**Crystals of space group Pnma: mean nearest-neighbour distance and density**

The table lists the mean nearest-neighbour distance and density of 15 crystals of space group Pnma, calculated with PET-MAD-S 1.6 in UPET 0.3.1. Unlike the other columns, the mean atomic mass is not a result of the calculations but of the formula.

| crystal | mean atomic mass (u) | mean nearest-neighbour distance (Å) | density (g/cm³) |
|---|---|---|---|
| RbBaI3 | 120.70 | 3.50 | 4.24 |
| La2TiO5 | 50.71 | 2.07 | 5.44 |
| IrSi | 110.15 | 2.39 | 12.70 |
| MoSiGe | 65.55 | 2.54 | 7.34 |
| TaAsO5 | 47.98 | 1.73 | 5.05 |
| CaZrTe3 | 102.82 | 2.95 | 5.46 |
| MnP | 42.96 | 2.24 | 6.41 |
| CuSbS2 | 62.36 | 2.33 | 4.95 |
| Ca2SiO4 | 24.61 | 1.83 | 2.98 |
| PbF2 | 81.73 | 2.42 | 8.44 |
| TlPbBr3 | 130.26 | 3.10 | 6.37 |
| YCuS2 | 54.14 | 2.39 | 4.43 |
| Ni2Ge | 63.34 | 2.37 | 9.11 |
| BaCaPb4 | 167.70 | 3.24 | 8.24 |
| TlPbCl3 | 103.59 | 2.96 | 5.77 |

The largest mean nearest-neighbour distance belongs to RbBaI3, at 3.50 Å. The smallest belongs to TaAsO5, at 1.73 Å. Mean nearest-neighbour distance and mean atomic mass mostly rise together: a larger mean nearest-neighbour distance usually means a higher mean atomic mass. Counterexample: MoSiGe and IrSi. Mean nearest-neighbour distance: 2.54 Å and 2.39 Å. Mean atomic mass: 65.55 u and 110.15 u. So MoSiGe has the larger mean nearest-neighbour distance and yet the lower mean atomic mass.